A survey of crystals that contain nitrogen: computed band gaps

For 7 crystals that contain nitrogen, the band gaps listed in the table are results of calculations carried out with GPAW 26.7.0 at the LDA level. The structures had been optimised beforehand with r2SCAN+D3(BJ), a different method from that of the present calculations. Mean atomic masses are included for reference and follow from the formulas rather than from any calculation.

| crystal | structure | band gap (eV) | mean atomic mass (u) |
|---|---|---|---|
| InB3N4 | Imm2 | 0.0 | 25.4 |
| Ga2PN | P3m1 | 0.0 | 46.1 |
| Ga2As3P4N3 | P3m1 | 0.0 | 44.2 |
| AlB4As2N3 | Cm | 0.5 | 26.2 |
| H3C8N2O2 | P2_1 | 1.3 | 10.6 |
| GaB3N4 | Imm2 | 1.4 | 19.8 |
| AlB3N4 | Imm2 | 2.3 | 14.4 |

In most of these crystals a higher mean atomic mass is matched by a smaller band gap, although this holds as a tendency rather than a rule. One pair that goes against it is AlB4As2N3 and InB3N4. Although AlB4As2N3 has the higher mean atomic mass, 26.2 u compared with 25.4 u, its band gap of 0.5 eV is larger than the 0.0 eV of InB3N4. In the sequence AlB3N4 2.3 eV, GaB3N4 1.4 eV, InB3N4 0.0 eV, which differs only in one element taken from successive rows of a group, the band gap decreases monotonically.